## Calculated change in volume per atom and distance to the site's neighbours of point defects in crystals that contain oxygen

For 13 point defects in crystals that contain oxygen, the change in volume per atom and distance to the site's neighbours were calculated with PBEsol using the unnamed plane-wave code, and the values are given below.

```
crystal    crystal structure                      defect  change in volume (%)  mean distance to neighbours (Å)
GaInCu2O4               Pmma  Hg-doped, cell of 32 atoms                 3.939                            2.293
La5Sn3O               I4/mcm   F-doped, cell of 36 atoms                −0.323                            2.471
In2Ge2O7                C2/m                    16.7% Si                −1.890                            1.644
Ag2SO3                P2_1/c  Bi-doped, cell of 48 atoms                 1.548                            2.077
CoPtO2                  R-3m                    14.3% Ag                 0.927                            2.090
BaCaW2O8                 I-4   Y-doped, cell of 48 atoms                −1.230                            2.411
CaGe2O5                  P-1                       5% Se                 4.774                            2.350
SiO2                P4_12_12                    6.25% Fe                 0.385                            1.765
BaAl2O4               P6_322                      25% Pb                 8.388                            2.187
Ca3SiO                  Imma   P-doped, cell of 40 atoms                −0.560                            3.312
ZnO                 wurtzite                      25% Te                 9.619                            2.661
Na3AgO2                 Ibam  Ca-doped, cell of 24 atoms                 2.913                            2.299
InO                   I4/mmm                      25% Pb                 9.474                            2.305
```

- For ZnO with 25% Te a change in volume per atom of 9.619 % was obtained, the largest in the set, and for In2Ge2O7 with 16.7% Si one of −1.890 %, the smallest.
- No consistent trend of the change in volume per atom with the distance to the site's neighbours could be identified in the table.
- A clear difference in change in volume per atom is found between Ca-doped Na3AgO2 (2.913 %) and InO with 25% Pb (9.474 %), despite a nearly identical distance to the site's neighbours of 2.299 Å and 2.305 Å.